The values below are calculated, not measured. They give the maximum gap near the Fermi level and substitution energy of 20 point defects in crystals that contain magnesium, from r2SCAN runs in VASP.

| crystal | crystal structure | defect | max. gap near the Fermi level (eV) | substitution energy (eV) |
|---|---|---|---|---|
| MgZn2O3 | Pmm2 | Y-doped, cell of 48 atoms | 1.734 | -0.54 |
| MgSe2 | Pa-3 | Br-doped, cell of 24 atoms | 0.996 | 0.00 |
| NaMgBO3 | C2/c | Li-doped, cell of 36 atoms | 4.661 | 0.04 |
| Ca3LiMgB3N6 | R-3m | C-doped, cell of 28 atoms | 1.513 | 4.18 |
| Mg2Zn2Hg3Te7 | Cm | Ga-doped, cell of 28 atoms | 0.618 | 1.02 |
| Mg4Te3Se | P-4m2 | P-doped, cell of 32 atoms | 1.987 | 2.83 |
| Mg2Hg2SeS3 | Fmm2 | Br-doped, cell of 32 atoms | 1.268 | 0.46 |
| Mg5Te3Se2 | R-3m | In-doped, cell of 30 atoms | 0.389 | 1.87 |
| Mg2AlIN2 | I-4m2 | Co-doped, cell of 30 atoms | 1.552 | 2.55 |
| MgMoO4 | C2/m | Cu-doped, cell of 24 atoms | 1.848 | 5.38 |
| Mg2Pb4Se3S3 | Cm | Cl-doped, cell of 24 atoms | 0.870 | 0.07 |
| MgTaNbO6 | P-42_1m | Zr-doped, cell of 36 atoms | 3.046 | 0.43 |
| MgSiP2 | I-42d | Be-doped, cell of 40 atoms | 1.650 | 0.96 |
| MgSnP2S6 | – | Si-doped, sheet, cell of 30 atoms | 1.907 | -0.67 |
| MgScGaO4 | R3m | Al-doped, cell of 28 atoms | 3.518 | 0.47 |
| Mg2ZnO3 | P-3m1 | Cu-doped, cell of 48 atoms | 1.790 | 5.04 |
| Mg2GeO4 | spinel | Ga-doped, cell of 56 atoms | 4.034 | 2.17 |
| Ba2MgWO6 | Fm-3m | Sb-doped, cell of 40 atoms | 0.548 | 7.13 |
| MgGeP2 | Pna2_1 | Si-doped, cell of 32 atoms | 1.718 | -0.50 |
| Ba2MgAs2 | Cmc2_1 | Rb-doped, cell of 30 atoms | 1.306 | 2.48 |

- The substitution energy is highest for Sb-doped Ba2MgWO6 (7.13 eV) and lowest for Si-doped MgSnP2S6 (-0.67 eV).
- For these crystals, the maximum gap near the Fermi level and the substitution energy do not seem to be related.
- Group the crystals that contain phosphorus. There are 3 of them, with a mean substitution energy of -0.07 eV. The others average 2.09 eV.